**Computed phonon-limited resistivity at 300 K, Fermi velocity and density across crystals of space group P4/mmm that contain molybdenum**

Runs with r2SCAN in the unnamed plane-wave code give the phonon-limited resistivity at 300 K, Fermi velocity and density of 12 crystals of space group P4/mmm that contain molybdenum shown below. The formula alone fixes the mean atomic mass, so no calculation enters that column.

| crystal | resistivity from phonons at 300 K (μΩ cm) | mean Fermi velocity (×10⁵ m/s) | mean atomic mass (u) | density (g/cm³) |
|---|---|---|---|---|
| NbAlMo2 | 35.1 | 3.93 | 77.95 | 8.03 |
| Ti2CuMo | 31.7 | 3.38 | 63.81 | 7.03 |
| Ti2NiMo | 29.9 | 3.15 | 62.59 | 7.13 |
| Ti2AlMo | 27.4 | 3.80 | 54.67 | 5.66 |
| Al2Mo | 18.4 | 4.43 | 49.97 | 4.38 |
| Ta3Mo | 13.1 | 5.56 | 159.70 | 15.30 |
| Ti2RuMo | 11.6 | 4.98 | 73.19 | 8.08 |
| Rh2WMo | 7.5 | 7.39 | 121.40 | 13.85 |
| WMo3 | 6.4 | 4.94 | 117.92 | 12.48 |
| NbVMo2 | 5.4 | 6.82 | 83.94 | 8.98 |
| NbMo3 | 4.6 | 7.45 | 95.19 | 9.79 |
| TaMo3 | 4.6 | 7.04 | 117.20 | 12.05 |

Sorting by Fermi velocity roughly reverses the order by phonon-limited resistivity at 300 K: the higher the Fermi velocity, the lower the phonon-limited resistivity at 300 K, on the whole. Exceptions exist, among them NbAlMo2 and Ti2NiMo. The Fermi velocity of NbAlMo2 is higher (3.93 ×10⁵ m/s versus 3.15 ×10⁵ m/s), while its phonon-limited resistivity at 300 K is higher (35.1 μΩ cm versus 29.9 μΩ cm).